Table of bismuth-doped crystals with computed distance to the site's neighbours and gap between filled and empty levels

Here we have 7 bismuth-doped crystals. Their distance to the site's neighbours and gap between filled and empty levels were computed with r2SCAN, using the unnamed code.

| crystal | crystal structure | defect | mean distance to neighbours (Å) | gap between filled and empty levels (eV) |
|---|---|---|---|---|
| PbTe | rock salt | Bi-doped, cell of 32 atoms | 3.24 | 0.000 |
| Al2Ga4SbAs5 | Pm | Bi-doped, cell of 48 atoms | 2.65 | 0.487 |
| Cu2SiS3 | Cc | Bi-doped, cell of 36 atoms | 2.64 | 0.000 |
| Rb2SnCl6 | Fm-3m | Bi-doped, cell of 36 atoms | 2.60 | 0.297 |
| MgPSe3 | – | Bi-doped, sheet, cell of 40 atoms | 2.59 | 0.910 |
| HfSiN2O | P2_1 | Bi-doped, cell of 30 atoms | 2.18 | 0.606 |
| GeO2 | P3_121 | Bi-doped, cell of 27 atoms | 2.10 | 0.545 |

As a rule, crystals with a larger distance to the site's neighbours here have a smaller gap between filled and empty levels, though not every pair follows it. The tendency does not hold for Bi-doped MgPSe3 and Bi-doped GeO2. The distance to the site's neighbours is 2.59 Å for Bi-doped MgPSe3 and 2.10 Å for Bi-doped GeO2, while the gap between filled and empty levels is 0.910 eV and 0.545 eV respectively, so the gap between filled and empty levels of Bi-doped MgPSe3 is larger. Although Bi-doped Rb2SnCl6 and Bi-doped MgPSe3 share nearly the same distance to the site's neighbours, 2.60 Å and 2.59 Å, their gaps between filled and empty levels of 0.297 eV and 0.910 eV are clearly different.